Computed with r2SCAN (unnamed code): effective hole mass, formation energy and volume per atom for 9 crystals that contain lithium.

| crystal | structure | hole mass (mₑ) | formation energy (eV/atom) | volume per atom (Å³) |
|---|---|---|---|---|
| CaLiBi | P4/nmm | 0.2 | -0.94 | 26.50 |
| LiInTe2 | P3m1 | 0.4 | -0.66 | 29.96 |
| NaLiTeSe | P3m1 | 0.5 | -0.87 | 26.00 |
| Li2S | antifluorite | 0.7 | -1.53 | 15.36 |
| LiAlS2 | P6_3/mmc | 0.8 | -1.23 | 19.48 |
| LiAgB2Se4 | I-4 | 0.9 | -0.40 | 18.49 |
| Li2HgSiSe4 | Aem2 | 1.0 | -0.84 | 24.43 |
| LiNb2HO6 | R3 | 1.7 | -2.37 | 9.70 |
| LiTa2HO6 | R3 | 1.9 | -2.51 | 9.62 |

LiAgB2Se4 has the highest formation energy (-0.40 eV/atom), LiTa2HO6 the lowest (-2.51 eV/atom). The volume per atom and the formation energy tend to move together: larger volume per atom, higher formation energy. CaLiBi breaks the pattern relative to LiAgB2Se4, with a larger volume per atom (26.50 Å³ vs 18.49 Å³) but a lower formation energy (-0.94 eV/atom vs -0.40 eV/atom). Split the table: the 3 crystals that contain selenium average -0.70 eV/atom in formation energy, the others -1.54 eV/atom.